## Calculated mean nearest-neighbour distance and bulk modulus of crystals that contain aluminium

The table lists the mean nearest-neighbour distance and bulk modulus of 8 crystals that contain aluminium, calculated with PBEsol in VASP 6.6.1.

| crystal | structure | mean nearest-neighbour distance (Å) | bulk modulus (GPa) |
|---|---|---|---|
| Mg4AlIn3 | R-3m | 3.04 | 48.1 |
| La2AlSi | Amm2 | 2.86 | 57.3 |
| Al4AsP3 | Pm-3m | 2.55 | 103.8 |
| Ti2AlGa | Pmmm | 2.76 | 125.6 |
| AlGa2PN2 | I-4m2 | 2.02 | 142.9 |
| Ta3Al5 | Pmmm | 2.75 | 150.2 |
| Al2CoNi | P4/mmm | 2.46 | 180.0 |
| Al2NiO4 | spinel | 1.92 | 205.2 |

In this table, the bulk modulus tends to fall as the mean nearest-neighbour distance rises. Compare Ti2AlGa and Al4AsP3: the mean nearest-neighbour distance is 2.76 Å for Ti2AlGa and 2.55 Å for Al4AsP3, yet the bulk modulus of Ti2AlGa, 125.6 GPa, is higher than that of Al4AsP3, 103.8 GPa.